# Crystals of space group P422: calculated volume per atom, density and lattice parameter c

The table lists the volume per atom, density and lattice parameter c of 10 crystals of space group P422, calculated with MACE-MPA-0 in MACE. The mean atomic mass is not a result of the calculations but follows from the formula.

\begin{tabular}{lrrrr}
\hline
crystal & volume per atom (Å³) & density (g/cm³) & c (Å) & mean atomic mass (u) \\
\hline
ZrWTe8 & 30.2 & 7.12 & 6.8445 & 129.6 \\
HfWTe8 & 30.1 & 7.64 & 6.7968 & 138.3 \\
TiWTe8 & 29.1 & 7.14 & 6.6646 & 125.3 \\
TaNbS8 & 19.2 & 4.60 & 6.1779 & 53.0 \\
ZrHfTi2S8 & 19.7 & 4.37 & 6.0118 & 51.8 \\
Mn2In8NiCu & 20.4 & 7.82 & 5.6124 & 95.9 \\
Mn2In8CuAu & 21.4 & 8.32 & 5.5915 & 107.4 \\
Al8Co2NiPt & 14.5 & 5.60 & 5.1471 & 49.0 \\
ZrHfNb2O8 & 11.3 & 7.17 & 5.1021 & 48.6 \\
HfTi2VO8 & 10.1 & 6.24 & 4.8713 & 37.8 \\
\hline
\end{tabular}

Values of the volume per atom range from 10.1 Å³ for HfTi2VO8 to 30.2 Å³ for ZrWTe8. A general tendency is seen: as the volume per atom becomes larger, the mean atomic mass mostly becomes higher too. An exception is seen for ZrWTe8 and HfWTe8: ZrWTe8 has the larger volume per atom of the two (30.2 Å³ against 30.1 Å³), yet its mean atomic mass is lower (129.6 u against 138.3 u).